Computed values of outward shift of the neighbours and maximum gap near the Fermi level, point defects in crystals that contain gallium

For 7 point defects in crystals that contain gallium, we calculated the outward shift of the neighbours and maximum gap near the Fermi level with r2SCAN, using GPAW 26.7.0. The results are collected in the following table.

| crystal | crystal structure | defect | mean outward shift of neighbours (Å) | max. gap near the Fermi level (eV) |
|---|---|---|---|---|
| GaAlAs2 | R3m | As vacancy (next to 4 Ga), cell of 31 atoms | -0.12 | 0.30 |
| GaInAs2 | R3m | As vacancy (next to 1 Ga and 3 In), cell of 27 atoms | -0.25 | 0.81 |
| Ga7Te10 | R32 | Ga vacancy (site 3 of 3), cell of 33 atoms | -0.12 | 1.21 |
| GaB2As3 | Imm2 | As-on-Ga antisite, cell of 30 atoms | 0.13 | 0.27 |
| Ga4Se3S | – | Se-on-Ga antisite (site 4 of 4), sheet, cell of 32 atoms | 0.23 | 0.90 |
| Al3GaSbAs3 | R3m | Ga vacancy, cell of 31 atoms | -0.21 | 0.88 |
| AlGa2As3 | Imm2 | As vacancy (next to 1 Al and 3 Ga), cell of 29 atoms | -0.17 | 0.50 |

The Ga vacancy in Ga7Te10 has the largest maximum gap near the Fermi level of all entries (1.21 eV), while the As-on-Ga antisite in GaB2As3 has the smallest (0.27 eV). For these crystals, the outward shift of the neighbours and the maximum gap near the Fermi level appear to be unrelated.